Calculated values of maximum atomic spin moment and gap between filled and empty levels follow for 14 point defects in crystals that contain oxygen. Method: DD-RSH-CAM. Program: VASP 6.6.1. The structures had been relaxed beforehand with r2SCAN.

```
crystal,crystal structure,defect,max. spin moment of an atom (μB),gap between filled and empty levels (eV)
TiO2,Pnma,"P-doped, cell of 24 atoms",0.39,1.65
In2CdO4,spinel,25% Mg,0.16,0.00
Ba2TaBiO6,R-3,"W-doped, cell of 40 atoms",0.77,2.16
Ga4CdO7,C2/c,"Ni-doped, cell of 24 atoms",2.36,5.83
La3SO3,R-3,"As-doped, cell of 28 atoms",0.03,0.52
BaAl2O4,P6_322,"P-doped, cell of 42 atoms",0.36,2.78
LiNbO3,R3c,"Cr-doped, cell of 40 atoms",1.32,3.57
InGaZnO4,R3m,"Ca-doped, cell of 28 atoms",0.12,0.00
BiFeO3,R3c,"Cr-doped, cell of 30 atoms",4.36,4.03
YAlO3,Pnma,"Pb-doped, cell of 40 atoms",0.36,2.53
LiTaO3,R3c,"Ba-doped, cell of 40 atoms",0.69,4.02
NbInO4,P2/c,"Zn-doped, cell of 24 atoms",0.40,0.00
Ta2O5,C2/c,"H interstitial, cell of 29 atoms",0.54,1.09
ZnSiO3,R-3,"B-doped, cell of 40 atoms",0.28,0.00
```

The gap between filled and empty levels and the maximum atomic spin moment broadly rise together in this table. One exception: P-doped BaAl2O4 has a larger gap between filled and empty levels than the H interstitial in Ta2O5, 2.78 eV against 1.09 eV, but a smaller maximum atomic spin moment, 0.36 μB against 0.54 μB. Cr-doped BiFeO3 (4.03 eV) and Ba-doped LiTaO3 (4.02 eV) are close in gap between filled and empty levels, yet their maximum atomic spin moment values, 4.36 μB and 0.69 μB, differ clearly.